The table below lists the defect formation energy, outward shift of the neighbours and maximum shift of a host atom of 13 point defects in crystals that contain sulfur, all calculated with PBE+D3(BJ) in VASP 6.6.1.

| crystal | crystal structure | defect | defect formation energy (eV) | mean outward shift of neighbours (Å) | max. shift of a host atom (Å) |
|---|---|---|---|---|---|
| ZrHf3S8 | P-3m1 | S vacancy (site 2 of 4), cell of 35 atoms | 4.1 | 0.32 | 0.34 |
| VMoS4 | P-6m2 | S vacancy (next to 3 V), cell of 23 atoms | 2.0 | 0.19 | 0.52 |
| W3MoSe7S | P3m1 | Se-on-W antisite (site 2 of 3), cell of 36 atoms | 4.9 | 0.13 | 0.20 |
| WMoSe3S | P3m1 | Se-on-W antisite, −2% biaxial strain in the (0001) plane, cell of 24 atoms | 5.7 | 0.07 | 0.15 |
| WMo3Se2S6 | P-6m2 | Mo vacancy (site 1 of 2), cell of 35 atoms | 6.8 | 0.05 | 0.08 |
| Mo4Te2Se3S3 | Pm | Mo vacancy (site 1 of 4), cell of 23 atoms | 5.5 | 0.04 | 0.48 |
| ZrHfSe3S | P3m1 | Se-on-S antisite, cell of 24 atoms | 0.5 | 0.03 | 0.03 |
| NbWS4 | Pmmn | Nb vacancy, cell of 23 atoms | 6.5 | 0.03 | 0.09 |
| TiMoSe2S2 | P3m1 | Ti-on-Mo antisite, cell of 24 atoms | -0.4 | 0.00 | 0.02 |
| TiMoSe3S | P3m1 | S vacancy, cell of 23 atoms | 3.7 | -0.01 | 0.08 |
| WMoTeS3 | P3m1 | S vacancy (site 2 of 3), cell of 23 atoms | 3.5 | -0.01 | 0.06 |
| HfSeS | P2/m | Se-on-Hf antisite (next to 4 S and 2 Se), −3% biaxial strain in the (100) plane, cell of 24 atoms | 5.5 | -0.03 | 0.04 |
| Sb4Te5S | P1 | S-on-Te antisite (site 4 of 5), cell of 30 atoms | -0.2 | -0.09 | 0.14 |

As a general pattern, the outward shift of the neighbours tends to be larger where the maximum shift of a host atom is larger. Some crystals may not follow it. Exceptions do occur, such as the S-on-Te antisite in Sb4Te5S compared with the Se-on-S antisite in ZrHfSe3S. With 0.14 Å against 0.03 Å, the S-on-Te antisite in Sb4Te5S has the larger maximum shift of a host atom, but its outward shift of the neighbours (-0.09 Å) is smaller than that of the Se-on-S antisite in ZrHfSe3S (0.03 Å).

Here every defect is neutral, and the energies assume that atoms are exchanged with the pure elements.